# Comparing crystals of space group I4/mmm that contain tungsten by lattice parameter a and density

For 6 crystals of space group I4/mmm that contain tungsten, we calculated the lattice parameter a and density with optB86b-vdW, using VASP, and gathered the results in the table. The mean atomic mass is simply worked out from the formula, not calculated like the other properties.

```
crystal  a (Å)  mean atomic mass (u)  density (g/cm³)
Pt2W      3.36                 191.3            20.38
Hf2WC3    3.21                  96.1            13.74
ZrW2N3    3.12                  83.5            12.92
WGe2      3.33                 109.7            11.99
AlFe2W    4.16                  80.6            10.82
WSi2      3.22                  80.0             9.77
```

There is no clear trend linking density and lattice parameter a among these crystals. Of all the crystals here, AlFe2W has the largest lattice parameter a (4.16 Å) and ZrW2N3 the smallest (3.12 Å).